# The distance to the site's neighbours and density of states near the Fermi level of point defects in crystals that contain nitrogen

For this exercise, the distance to the site's neighbours and density of states near the Fermi level of 10 point defects in crystals that contain nitrogen were calculated with r2SCAN, using VASP 6.6.1, and collected in the table below.

\begin{tabular}{lrrrr}
\hline
crystal & crystal structure & defect & mean distance to neighbours (Å) & DOS within 0.4 eV of the Fermi level (states/eV per atom) \\
\hline
Zr3N2 & R-3c & 16.7\% Pb & 2.762 & 0.34 \\
Zr6CN5 & P-3m1 & 20\% S & 2.672 & 0.34 \\
Hf4C3N & R-3m & Cl-doped, cell of 32 atoms & 2.491 & 0.22 \\
HfNbCN & R3m & S-doped, cell of 28 atoms & 2.473 & 0.31 \\
HfMoN2 & P-6m2 & 25\% Zr & 2.333 & 0.26 \\
Hf2TiCN2 & P-3m1 & Zr-doped, cell of 24 atoms & 2.289 & 0.33 \\
HfTiCN & P4mm & 25\% Zr & 2.256 & 0.25 \\
TiN & rock salt & Na-doped, cell of 54 atoms & 2.210 & 0.38 \\
ZrTi3Nb2N6 & P4/mmm & 16.7\% C & 2.161 & 0.39 \\
Ga3PN2 & P3m1 & Ge-doped, cell of 36 atoms & 1.912 & 0.10 \\
\hline
\end{tabular}

Knowing the distance to the site's neighbours of a crystal in this set did not tell us much about its density of states near the Fermi level. The density of states near the Fermi level was highest for ZrTi3Nb2N6 with 16.7% C and lowest for Ge-doped Ga3PN2, with values of 0.39 states/eV per atom and 0.10 states/eV per atom.